### Tabulated shear modulus and transverse speed of sound for crystals of space group C2/m

For 12 crystals of space group C2/m, the shear modulus and transverse speed of sound were computed with SevenNet using SevenNet-l3i5+D3(BJ). The values are collected in the table below. Strictly speaking, the mean atomic mass is not an outcome of the calculations but a consequence of the composition given by the formula.

| crystal | shear modulus (GPa) | mean atomic mass (u) | transverse speed of sound (km/s) |
|---|---|---|---|
| Sb4Te3Se3 | 16.3 | 110.7 | 1.6 |
| LaTaSn2O6 | 42.4 | 65.3 | 2.5 |
| HfZnO3 | 45.7 | 58.4 | 2.4 |
| YInN2 | 84.5 | 57.9 | 3.5 |
| Mg3Bi2S2Cl8 | 10.6 | 55.9 | 1.7 |
| Li2YBiS4 | 27.0 | 55.0 | 2.4 |
| YSc2In2N5 | 96.6 | 47.8 | 3.9 |
| ScInN2 | 99.5 | 46.9 | 3.9 |
| LaAlCu2O4 | 40.5 | 44.6 | 2.7 |
| Na2HfZnO4 | 55.6 | 44.2 | 3.0 |
| MgHfTiO5 | 62.7 | 41.3 | 3.4 |
| Mg4NiO5 | 108.2 | 23.6 | 5.1 |

No crystal in the table exceeds Mg4NiO5 in transverse speed of sound (5.1 km/s), and none falls below Sb4Te3Se3 (1.6 km/s). Where the shear modulus is higher, the transverse speed of sound is usually higher too.

A comparison of HfZnO3 with LaAlCu2O4 runs the other way. With 45.7 GPa against 40.5 GPa, the shear modulus of HfZnO3 is higher, while its transverse speed of sound, 2.4 km/s against 2.7 km/s, is lower. The 3 crystals that contain indium have a mean transverse speed of sound of 3.8 km/s, compared with 2.8 km/s for the rest.